# The mean nearest-neighbour distance and band gap of crystals that contain oxygen, as calculated

For 12 crystals that contain oxygen, I calculated the mean nearest-neighbour distance and band gap with r2SCAN in VASP, and the results are in the table below. The mean atomic mass in the table is not a calculated result. It follows directly from the formula.

| crystal | structure | mean atomic mass (u) | mean nearest-neighbour distance (Å) | band gap (eV) |
|---|---|---|---|---|
| RbYSeO | Pmm2 | 67.34 | 2.4821 | 1.198 |
| Ag2HgSiTe2SeO | Cm | 99.32 | 2.2400 | 0.600 |
| BaSrZr2O6 | Cmmm | 50.34 | 2.2282 | 3.713 |
| SrZr2PbO6 | I-42m | 57.33 | 2.2037 | 3.873 |
| Sr2ZrRuO6 | I4/m | 46.35 | 2.1253 | 0.000 |
| NbInO4 | I-4m2 | 45.29 | 2.0065 | 2.402 |
| SrSc2TiO6 | R32 | 32.14 | 1.9682 | 2.520 |
| Lu2TaNbO8 | C2 | 62.65 | 1.9533 | 4.073 |
| MgSiO3 | R-3 | 20.08 | 1.8098 | 7.107 |
| Ba2CaB2O6 | R-3m | 39.30 | 1.7289 | 4.994 |
| GeS2O6 | P2_1/c | 25.86 | 1.5859 | 3.973 |
| NaNO3 | R-3c | 17.00 | 1.4802 | 3.561 |

On the whole, the mean atomic mass rises with the mean nearest-neighbour distance in this table. Sr2ZrRuO6 and Lu2TaNbO8 go the other way. The mean nearest-neighbour distance is 2.1253 Å for Sr2ZrRuO6 and 1.9533 Å for Lu2TaNbO8, so larger for Sr2ZrRuO6, but the mean atomic mass of Sr2ZrRuO6 is lower, 46.35 u against 62.65 u. For Ag2HgSiTe2SeO and SrZr2PbO6, a similar mean nearest-neighbour distance (2.2400 Å, 2.2037 Å) goes with a clearly different mean atomic mass (99.32 u, 57.33 u).